Listed here are 9 crystals of space group C2/m that contain iodine together with their volume per atom, band gap and density. The values come from r2SCAN calculations run in VASP 6.6.1.

| crystal | volume per atom (Å³) | band gap (eV) | density (g/cm³) |
|---|---|---|---|
| CdBiS2I | 27.5 | 1.9 | 6.18 |
| Bi4PIO4 | 20.1 | 0.7 | 8.73 |
| Ca2I3Br | 39.8 | 4.1 | 3.76 |
| LiAgBi2I8 | 39.7 | 1.2 | 5.40 |
| Rb12IBr10Cl | 35.5 | 4.5 | 3.87 |
| KTlPb2I6 | 42.6 | 2.6 | 5.53 |
| SrTl2PbI6 | 43.0 | 2.8 | 5.66 |
| Rb6IBr5 | 36.7 | 4.5 | 3.92 |
| Ta2I | 21.5 | 0.0 | 12.60 |

Among these crystals, Ta2I has the highest density (12.60 g/cm³) and Ca2I3Br the lowest (3.76 g/cm³). As a rule, the band gap is smaller where the density is higher, though the trend is not strict. Compare SrTl2PbI6 with LiAgBi2I8: the density is 5.66 g/cm³ for SrTl2PbI6 and 5.40 g/cm³ for LiAgBi2I8, so SrTl2PbI6 has the higher density. Its band gap, however, is larger, 2.8 eV against 1.2 eV. The mean density is 3.85 g/cm³ among the 3 crystals that contain bromine and 7.35 g/cm³ among those that do not.